The gap between filled and empty levels and maximum atomic spin moment reported here for 9 point defects in crystals that contain aluminium are calculated values. I obtained them with PBE0@PBE, as implemented in GPAW, and list them in the table. The crystal structures were relaxed beforehand with PBEsol.

<table>
<tr><th>crystal</th><th>crystal structure</th><th>defect</th><th>gap between filled and empty levels (eV)</th><th>max. spin moment of an atom (μB)</th></tr>
<tr><td>Rb2KAlF6</td><td>Fm-3m</td><td>Hg-doped, cell of 40 atoms</td><td>2.218</td><td>0.4</td></tr>
<tr><td>AlGa2BN4</td><td>Pm</td><td>B vacancy, cell of 31 atoms</td><td>1.686</td><td>0.2</td></tr>
<tr><td>Al2B3N5</td><td>C2</td><td>B vacancy (site 2 of 2), cell of 29 atoms</td><td>2.098</td><td>0.2</td></tr>
<tr><td>TaAlO4</td><td>P2/c</td><td>Mo-doped, cell of 24 atoms</td><td>2.558</td><td>0.8</td></tr>
<tr><td>AlBP2</td><td>–</td><td>Si-doped, sheet, cell of 32 atoms</td><td>1.047</td><td>0.1</td></tr>
<tr><td>AlGa2N3</td><td>Cm</td><td>Al interstitial, cell of 37 atoms</td><td>1.426</td><td>0.2</td></tr>
<tr><td>YAl2InN4</td><td>P-42m</td><td>12.5% C</td><td>2.588</td><td>0.2</td></tr>
<tr><td>Al2TeSe</td><td>–</td><td>As-doped, sheet, cell of 36 atoms</td><td>1.404</td><td>0.2</td></tr>
<tr><td>Al3GaO6</td><td>R3</td><td>Mo-doped, cell of 40 atoms</td><td>3.800</td><td>2.4</td></tr>
</table>

Of the crystals in the table, Mo-doped Al3GaO6 has the largest gap between filled and empty levels, 3.800 eV, and Si-doped AlBP2 has the smallest, 1.047 eV. On the whole, the maximum atomic spin moment rises with the gap between filled and empty levels: where the gap between filled and empty levels is larger, the maximum atomic spin moment is mostly larger too. The trend breaks down for YAl2InN4 with 12.5% C relative to Hg-doped Rb2KAlF6. Its gap between filled and empty levels is larger, at 2.588 eV against 2.218 eV, but its maximum atomic spin moment is smaller, at 0.2 μB against 0.4 μB. Splitting the table, the 3 crystals that contain boron average 1.610 eV in gap between filled and empty levels, while the others average 2.332 eV.